Results for crystals of space group Immm: shear modulus, effective hole mass and maximum zone-centre phonon frequency without LO shift

For 7 crystals of space group Immm, the table gives the shear modulus, effective hole mass and maximum zone-centre phonon frequency without LO shift calculated with r2SCAN in the unnamed plane-wave code.

<table>
<tr><th>crystal</th><th>shear modulus (GPa)</th><th>hole mass (mₑ)</th><th>max. phonon at Γ, no LO shift (cm⁻¹)</th></tr>
<tr><td>Si3SnO8</td><td>162</td><td>1.4</td><td>943.9</td></tr>
<tr><td>YSc2N3</td><td>147</td><td>0.4</td><td>556.5</td></tr>
<tr><td>Mg2SnS3</td><td>39</td><td>0.2</td><td>277.6</td></tr>
<tr><td>Hf2GeSnO8</td><td>109</td><td>1.7</td><td>802.4</td></tr>
<tr><td>Lu2YN3</td><td>145</td><td>0.4</td><td>520.9</td></tr>
<tr><td>SiGe2SnO8</td><td>130</td><td>1.4</td><td>885.2</td></tr>
<tr><td>Mg2SnSe3</td><td>34</td><td>0.2</td><td>238.0</td></tr>
</table>

The table shows a tendency for a higher maximum zone-centre phonon frequency without LO shift to go along with a higher shear modulus. Hf2GeSnO8 and Lu2YN3 go against this tendency. The maximum zone-centre phonon frequency without LO shift of Hf2GeSnO8 is higher (802.4 cm⁻¹ against 520.9 cm⁻¹), but its shear modulus is lower (109 GPa against 145 GPa). SiGe2SnO8 and YSc2N3 also run against the trend. With 885.2 cm⁻¹ against 556.5 cm⁻¹, SiGe2SnO8 has the higher maximum zone-centre phonon frequency without LO shift, but its shear modulus of 130 GPa is lower than the 147 GPa found for YSc2N3.